## Films that contain silicon: electron affinity and ionisation energy

Below you will find 7 films that contain silicon, each with its electron affinity and ionisation energy as calculated in VASP with rev-vdW-DF2. The crystal structures themselves had been relaxed beforehand with a different method, PBE.

<table>
<tr><th>crystal</th><th>crystal structure</th><th>film</th><th>electron affinity (eV)</th><th>ionisation energy (eV)</th></tr>
<tr><td>SiGe4Sn(11-20)</td><td>P3m1</td><td>6.2 Å, H-capped</td><td>3.756</td><td>4.83</td></tr>
<tr><td>SiGe2Sn(11-20)</td><td>R3m</td><td>6.3 Å, H-capped</td><td>3.756</td><td>4.88</td></tr>
<tr><td>Mg2TiSiO6(0001)</td><td>–</td><td>9 Å, Si at the surface</td><td>4.091</td><td>7.48</td></tr>
<tr><td>Si5Te2O8(001)</td><td>–</td><td>9 Å, Te at the surface</td><td>4.257</td><td>5.75</td></tr>
<tr><td>Si5Se2O8(001)</td><td>–</td><td>9 Å, Se at the surface</td><td>4.275</td><td>6.55</td></tr>
<tr><td>SiO2(001)</td><td>–</td><td>9 Å, O at the surface</td><td>4.879</td><td>8.29</td></tr>
<tr><td>SiGeO4(010)</td><td>Cmmm</td><td>12.4 Å</td><td>5.902</td><td>8.04</td></tr>
</table>

There is a tendency for a higher ionisation energy to go with a larger electron affinity. It is a tendency, not a strict rule. The tendency does not hold for Mg2TiSiO6(0001) and Si5Te2O8(001). Although Mg2TiSiO6(0001) has a higher ionisation energy (7.48 eV against 5.75 eV), its electron affinity (4.091 eV) is smaller than that of Si5Te2O8(001) (4.257 eV).